For 8 crystals of space group P2/m, I calculated the density of states near the Fermi level, degree of spin polarisation near the Fermi level and net spin moment per atom with PBEsol in VASP, and the results are in the table below. Before these calculations, I relaxed the structures with PBE. As for the mean atomic mass, that is taken from the formula rather than calculated.

```
crystal   mean atomic mass (u)  DOS within 0.2 eV of the Fermi level (states/eV per atom)  degree of spin polarisation (%)  net moment per atom (μB)
MnFe2Pt3                   125                                                       0.67                             21.5                     1.774
MnFe2Ni3                    57                                                       0.78                             32.4                     1.754
NaCrWS4                     55                                                       0.29                             37.1                     0.240
MnFe3                       56                                                       1.08                             47.1                     1.843
MnCo3                       58                                                       1.22                             49.8                     2.059
MnFe2Pd3                    81                                                       0.64                             53.0                     1.792
Fe2NiPt                     91                                                       0.90                             57.2                     1.600
NaNbCrS4                    42                                                       0.26                             59.8                     0.355
```

MnCo3 has the largest net spin moment per atom in the table, at 2.059 μB, and NaCrWS4 the smallest, at 0.240 μB. Crystals with a larger net spin moment per atom mostly have a higher density of states near the Fermi level as well, though not in every case. Compare MnFe2Pd3 with Fe2NiPt. The net spin moment per atom of MnFe2Pd3 is larger (1.792 μB against 1.600 μB), and still its density of states near the Fermi level of 0.64 states/eV per atom is lower than that of Fe2NiPt, which is 0.90 states/eV per atom.